### Calculated surface energy and minimum direct gap of films that contain oxygen

The table lists the surface energy and minimum direct gap of 7 films that contain oxygen. The values were calculated with PBEsol in Quantum ESPRESSO 7.5.

```
crystal,crystal structure,film,surface energy (J/m²),minimum direct gap (eV)
MgO(110),rock salt,6.0 Å,2.3,2.0
Al2O3(001),C2/m,21.9 Å,1.7,2.9
BaO(110),rock salt,5.9 Å,1.0,1.0
HfSnO4(010),P2_1/m,3.4 Å,1.0,2.9
LaClO(100),P4/nmm,8.1 Å,0.7,4.5
ZrTiO4(100),I-4m2,3.9 Å,0.7,4.0
WPbO4(001),I4_1/a,9.0 Å,0.3,3.2
```

The table shows a tendency. The larger the minimum direct gap, the lower the surface energy, in most cases. Al2O3(001) and BaO(110) are an exception. Al2O3(001) has the larger minimum direct gap (2.9 eV against 1.0 eV). Yet its surface energy is higher, at 1.7 J/m² against 1.0 J/m². Among these crystals, the minimum direct gap is largest for LaClO(100) and smallest for BaO(110). The values are 4.5 eV and 1.0 eV.